Exercise: shear modulus, volume per atom and formation energy for crystals of space group Pm

The shear modulus, volume per atom and formation energy of 17 crystals of space group Pm were calculated with PET-OMat-S. The program was UPET. The results are in the table.

| crystal | shear modulus (GPa) | volume per atom (Å³) | formation energy (eV/atom) |
|---|---|---|---|
| Hf5WMo2N8 | 190 | 11.167 | −1.1981 |
| Ta4Nb2CN5 | 169 | 11.704 | −1.0164 |
| Zr3Hf3C2N4 | 150 | 12.213 | −1.5727 |
| ZrSiC2 | 125 | 12.043 | −0.2581 |
| ZrNb3Si4 | 102 | 16.066 | −0.6627 |
| ZrTi2TaSi4 | 97 | 15.676 | −0.7260 |
| Fe3Co2Ni3 | 96 | 10.629 | −0.0019 |
| PtIrSi2 | 88 | 14.915 | −0.7205 |
| Co3PdSi4 | 81 | 12.571 | −0.5053 |
| NbMo3Si3Ge | 75 | 15.518 | −0.2430 |
| NiPd2RuSi4 | 75 | 13.919 | −0.5405 |
| Co2Ni2SiGe | 74 | 11.253 | −0.3631 |
| NiOs3Sb3As5 | 74 | 18.952 | −0.1019 |
| Nb2Mo2Se3S3 | 43 | 18.837 | −0.7630 |
| In3SbP2 | 26 | 29.541 | −0.1542 |
| AlGaInTe2S2 | 9 | 28.227 | −0.4027 |
| Cs3KAg2Sb2 | 5 | 42.018 | −0.3965 |

Crystals with a higher shear modulus mostly have a smaller volume per atom. ZrNb3Si4 has a higher shear modulus than Co2Ni2SiGe (102 GPa against 74 GPa). Yet its volume per atom is larger: 16.066 Å³ against 11.253 Å³. The shear modulus ranges from 5 GPa for Cs3KAg2Sb2 to 190 GPa for Hf5WMo2N8.